Table of crystals that contain fluorine with birefringence, mean nearest-neighbour distance and density

The table lists 7 crystals that contain fluorine. For each crystal it gives the birefringence, mean nearest-neighbour distance and density. All values were calculated with PBE+D3(BJ) in Quantum ESPRESSO 7.5.

```
crystal  structure  birefringence, extraordinary less ordinary index  mean nearest-neighbour distance (Å)  density (g/cm³)
Na2MgF4     I4/mmm                                            -0.011                                2.025              2.7
AlF3     ReO3 type                                             0.000                                1.809              2.9
CaF2      fluorite                                             0.000                                2.367              3.2
AsF5          I4/m                                             0.093                                1.774              3.3
LiAsNF         R3m                                            -0.728                                1.893              3.9
SnF4        I4/mmm                                            -0.004                                1.970              4.7
CdF2      fluorite                                             0.000                                2.361              6.2
```

Knowing the birefringence does not help to predict the mean nearest-neighbour distance for these crystals. Of all crystals here, AsF5 has the highest birefringence. Its value is 0.093. The lowest birefringence is that of LiAsNF, at -0.728.